## Results for point defects in crystals that contain lead: defect formation energy, maximum atomic spin moment and maximum shift of a host atom

For 7 point defects in crystals that contain lead, the defect formation energy, maximum atomic spin moment and maximum shift of a host atom were calculated with PBEsol using VASP, and the table gives the results.

| crystal | crystal structure | defect | defect formation energy (eV) | max. spin moment of an atom (μB) | max. shift of a host atom (Å) |
|---|---|---|---|---|---|
| Sn3PbO8 | Cmmm | Sn vacancy (site 1 of 2), cell of 23 atoms | 12.3 | 0.54 | 0.1 |
| Si4PbC5 | I-4 | Si vacancy, cell of 29 atoms | 8.0 | 0.32 | 0.3 |
| PbF2 | Pnma | F interstitial, cell of 25 atoms | 3.3 | 0.32 | 1.2 |
| Li8PbO6 | R-3 | Li vacancy (3-fold site), cell of 29 atoms | 4.2 | 0.12 | 0.2 |
| Al2SnPbO6 | R3 | Al vacancy (site 2 of 2), cell of 39 atoms | 7.5 | 0.07 | 0.6 |
| La5Pb3Cl | P6_3/mcm | Cl vacancy, cell of 35 atoms | 4.0 | 0.05 | 0.1 |
| PbS | rock salt | Pb interstitial, cell of 33 atoms | 3.2 | 0.00 | 0.5 |

The maximum atomic spin moment ranges from 0.00 μB for the Pb interstitial in PbS to 0.54 μB for the Sn vacancy in Sn3PbO8. In most pairs, the crystal with the higher defect formation energy also has the larger maximum atomic spin moment. Compare the Al vacancy in Al2SnPbO6 with the F interstitial in PbF2: the defect formation energy is 7.5 eV against 3.3 eV, while the maximum atomic spin moment is 0.07 μB against 0.32 μB, so the Al vacancy in Al2SnPbO6 has the smaller maximum atomic spin moment despite the higher defect formation energy.